## Table of formation energy and mean nearest-neighbour distance for crystals that contain carbon

Listed here are 10 crystals that contain carbon with their formation energy and mean nearest-neighbour distance. These are calculated values, obtained with PBE in Quantum ESPRESSO 7.5, not measurements.

```
crystal	structure	formation energy (eV/atom)	mean nearest-neighbour distance (Å)
Zr4TiC5	C2/m	-0.88	2.29
Zr4HfCN4	R3m	-1.61	2.28
Zr3Ti2VC6	C2/m	-0.78	2.21
TaNbWC3	P-62m	-0.06	2.13
TaVMoC2	R3m	-0.43	2.12
Zr3SiC4	P6_3mc	-0.31	2.00
Hf2TiSi3C6	P31m	-0.10	1.95
SiC	P6_3mc	-0.27	1.89
BaC2	C2/c	-0.03	1.83
ScPdC2	P4/nmm	-0.12	1.78
```

Broadly, the formation energy moves against the mean nearest-neighbour distance: a larger mean nearest-neighbour distance mostly goes with a lower formation energy. TaNbWC3 and SiC show an exception. The mean nearest-neighbour distance is larger for TaNbWC3 (2.13 Å, against 1.89 Å for SiC), yet the formation energy of TaNbWC3 is higher: −0.06 eV/atom against −0.27 eV/atom. The 4 crystals that contain zirconium have a mean formation energy of −0.90 eV/atom. For the others the mean is −0.17 eV/atom.